We used tblite with GFN1-xTB to calculate the maximum shift of a host atom and gap between filled and empty levels of 10 point defects in crystals that contain silicon. The table shows what came out.

| crystal | crystal structure | defect | max. shift of a host atom (Å) | gap between filled and empty levels (eV) |
|---|---|---|---|---|
| SiGe | R3m | Si interstitial, +0.5% biaxial strain in the (0001) plane, cell of 33 atoms | 0.206 | 0.00 |
| Si2Ge | C2/m | Si vacancy (next to 2 Ge and 2 Si), −3% biaxial strain in the (001) plane, cell of 35 atoms | 0.716 | 0.00 |
| Si3Ge | Cmcm | Si-on-Ge antisite, +2.4% biaxial strain in the (010) plane, cell of 32 atoms | 0.056 | 0.23 |
| Si2GeN4 | I-42d | Si-on-Ge antisite, cell of 28 atoms | 0.130 | 3.37 |
| SiGe4 | C2/m | Si-on-Ge antisite (site 4 of 4), cell of 30 atoms | 0.030 | 0.31 |
| Si7Ge3 | Cm | Ge-on-Si antisite (site 4 of 7), cell of 30 atoms | 0.048 | 0.38 |
| Si5Ge6Sn | Pm | Ge-on-Si antisite (site 4 of 5), cell of 24 atoms | 0.049 | 0.27 |
| Si4Ge5Sn | I-4 | Ge vacancy (next to 4 Si), cell of 39 atoms | 0.362 | 0.00 |
| Si5Ge7 | Cm | H interstitial, cell of 25 atoms | 0.988 | 0.00 |
| Si7Sn | P-43m | Si vacancy (next to 3 Si and 1 Sn), cell of 31 atoms | 1.304 | 0.00 |

In general, the maximum shift of a host atom goes down as the gap between filled and empty levels goes up, although not in every case. This does not hold for the Si-on-Ge antisite in Si2GeN4 and the Si-on-Ge antisite in SiGe4, though: the gap between filled and empty levels of the Si-on-Ge antisite in Si2GeN4 is larger (3.37 eV compared with 0.31 eV), yet its maximum shift of a host atom is larger than that of the Si-on-Ge antisite in SiGe4 (0.130 Å compared with 0.030 Å).